Given below are transverse speed of sound, mean nearest-neighbour distance and longitudinal speed of sound of 17 crystals that contain calcium, as calculated with PBE using the unnamed plane-wave code.

```
crystal               transverse speed of sound (km/s)  mean nearest-neighbour distance (Å)  longitudinal speed of sound (km/s)
CaBe3O4 (I-42m)                                   4.31                               1.7502                                8.52
CaLaAl2O6 (Fm-3m)                                 4.36                               2.0493                                7.75
BaCaRu2O6 (Fm-3m)                                 3.53                               2.1550                                6.47
SrCaTi2O6 (Pmm2)                                  3.69                               2.0125                                6.42
CaAlGa3O7 (P1)                                    3.12                               1.8550                                6.28
SrCaTa2O6 (P4/mmm)                                3.03                               2.1822                                6.12
CaTiSeO2 (P3m1)                                   2.96                               2.1644                                5.89
CaHf2PbO6 (P4/mmm)                                3.15                               2.2384                                5.74
CaNi5 (P6/mmm)                                    3.13                               2.5001                                5.65
CaMgHf2P4 (P4/mmm)                                3.21                               2.6742                                5.52
Ca2PbO4 (Pbam)                                    2.97                               2.2477                                5.43
Ca2TiSnO6 (Pmm2)                                  2.41                               2.0208                                5.40
BaCa4Si3 (P4/mmm)                                 3.04                               2.9915                                5.13
BaCa3Zn2N4 (Amm2)                                 2.70                               2.0823                                5.10
CaPd5 (P6/mmm)                                    2.43                               2.7556                                4.62
Cs4RbCa2As3 (I4/mmm)                              1.62                               3.4947                                2.82
Cs5Ca2As3 (I4/mmm)                                1.60                               3.5038                                2.78
```

- A higher longitudinal speed of sound mostly goes with a smaller mean nearest-neighbour distance here.
- Against this trend, the mean nearest-neighbour distance of SrCaTa2O6 (2.1822 Å) is larger than that of Ca2TiSnO6 (2.0208 Å), even though the longitudinal speed of sound of SrCaTa2O6 (6.12 km/s) is higher than that of Ca2TiSnO6 (5.40 km/s).
- Cs5Ca2As3 has the largest mean nearest-neighbour distance in the table, at 3.5038 Å. CaBe3O4 has the smallest, at 1.7502 Å.

It is not shown by calculations of this kind that all these crystals can be made. Some have only been described on paper.